### Computed band gap, maximum atomic spin moment and density for crystals that contain magnesium

For 9 crystals that contain magnesium, the band gap, maximum atomic spin moment and density come from calculations with HSE06 in the unnamed plane-wave code. The table collects them.

```
crystal             band gap (eV)  max. spin moment of an atom (μB)  density (g/cm³)
MgMnW2O8 (P-1)              3.346                             4.371             7.06
La2MgMnO6 (R-3)             4.016                             2.702             6.51
MgVO2 (C2/m)                2.855                             2.348             4.64
Mg4ZnNi3O8 (P-6m2)          2.782                             1.736             4.38
Mg2VO3 (C2/m)               2.774                             2.348             4.30
Mg2VO3 (Immm)               3.272                             2.337             4.30
Mg2ZnNiO4 (Pm)              2.234                             1.723             4.16
Mg4VO5 (I4/m)               2.720                             2.376             4.01
MgMnCu4Si2S8 (Pm)           2.815                             4.470             3.54
```

As a tendency, the band gap is larger in crystals whose density is higher. Mg2VO3 (C2/m) and MgMnCu4Si2S8 break the tendency. With 4.30 g/cm³, Mg2VO3 (C2/m) has a higher density than MgMnCu4Si2S8, which has 3.54 g/cm³. Yet the band gap of Mg2VO3 (C2/m), 2.774 eV, is smaller than that of MgMnCu4Si2S8, 2.815 eV. The 3 crystals that contain manganese have a mean density of 5.70 g/cm³. The others have a mean of 4.30 g/cm³. The highest density belongs to MgMnW2O8, at 7.06 g/cm³. The lowest belongs to MgMnCu4Si2S8, at 3.54 g/cm³.